The following table covers 20 crystals with the Heusler structure. It shows their calculated maximum lasting d-shell moment and quasiparticle mass enhancement, obtained with PBEsol+DMFT in w2dynamics. A different method, r2SCAN, was used to relax the structures first. The calculations assume a paramagnet at 600 K.

```
crystal	max. lasting moment of a d shell (μB)	mass enhancement
VMn2Ga	1.68	3.261
Co2ReGe	0.47	1.473
VGaNi2	0.43	1.447
Al2CoNi	0.34	1.518
TiTa2W	0.31	1.113
AlGaRu2	0.15	1.220
LiCo2Ge	0.14	1.467
TiTaRu2	0.11	1.148
Al2NiRh	0.10	1.184
LiCo2Si	0.10	1.381
LiNi2Ge	0.09	1.340
TaAlNi2	0.07	1.193
TaInRu2	0.06	1.155
TaW2Mo	0.04	1.022
AlGaRh2	0.04	1.083
AlGaNi2	0.04	1.174
Al2RhIr	0.04	1.054
AgPd2Sn	0.01	1.015
Al2NiAg	0.01	1.076
InCuPd2	0.00	1.014
```

Sorting the rows by maximum lasting d-shell moment reveals a pattern. Crystals whose maximum lasting d-shell moment is larger tend to have a quasiparticle mass enhancement that is larger, though not in every case. Not every pair fits. Compare TiTa2W (maximum lasting d-shell moment 0.31 μB, quasiparticle mass enhancement 1.113) with LiNi2Ge (maximum lasting d-shell moment 0.09 μB, quasiparticle mass enhancement 1.340). The maximum lasting d-shell moment is larger for TiTa2W, and yet the quasiparticle mass enhancement is smaller. Of all the crystals here, VMn2Ga has the largest maximum lasting d-shell moment, with 1.68 μB. The smallest maximum lasting d-shell moment is found for InCuPd2, with 0.00 μB.